# Computed surface energy and work function of selected films that contain silicon

This table collects calculated surface energy and work function for 19 films that contain silicon. The calculations were carried out in SIESTA with PBE.

| crystal | crystal structure | film | surface energy (J/m²) | work function (eV) |
|---|---|---|---|---|
| VCoSi(110) | half-Heusler | 5.7 Å | 2.82 | 4.15 |
| HfPdSi(001) | Pnma | 11.4 Å | 2.44 | 3.55 |
| TaSi2(0001) | P6_222 | 6.6 Å | 2.42 | 4.09 |
| ZrHfSi2(010) | Pmc2_1 | 5.3 Å | 2.34 | 3.70 |
| VSi2(0001) | P6_422 | 8.4 Å | 2.23 | 4.00 |
| CoSi(001) | P2_13 | 6.6 Å | 2.05 | 4.44 |
| CoNiSiGe(010) | Pmc2_1 | 11.8 Å | 2.04 | 3.94 |
| TiSiGe(001) | C2/c | 8.7 Å | 1.69 | 3.61 |
| NiRuSiGe(001) | P2_1 | 4.8 Å | 1.65 | 4.61 |
| NiPdSi2(100) | Pmn2_1 | 10.1 Å | 1.60 | 4.52 |
| TiIrSi2(010) | Pmc2_1 | 4.7 Å | 1.59 | 4.73 |
| SiC(010) | Cm | 4.2 Å | 1.57 | 4.23 |
| LaCo2SiGe(100) | I4mm | 8.0 Å | 1.56 | 3.79 |
| NiPdSiGe(010) | Pmn2_1 | 11.5 Å | 1.36 | 4.57 |
| CoNiSi4(101) | P4/mmm | 9.3 Å | 1.33 | 4.95 |
| LaSi(100) | Cmcm | 4.6 Å | 1.27 | 1.84 |
| LaScSi(100) | I4/mmm | 6.5 Å | 1.27 | 2.51 |
| Si4Ge2SnC3(11-20) | R3m | 7.0 Å | 0.82 | 4.44 |
| Si2GeC(11-20) | R3m | 6.9 Å | 0.59 | 4.37 |

For these crystals, the surface energy and the work function seem to vary independently of each other. CoNiSi4(101) comes out with the largest work function in the table, 4.95 eV, whilst LaSi(100) has the smallest work function, 1.84 eV. The mean work function is 2.71 eV for the 3 crystals that contain lanthanum and 4.24 eV for all the others.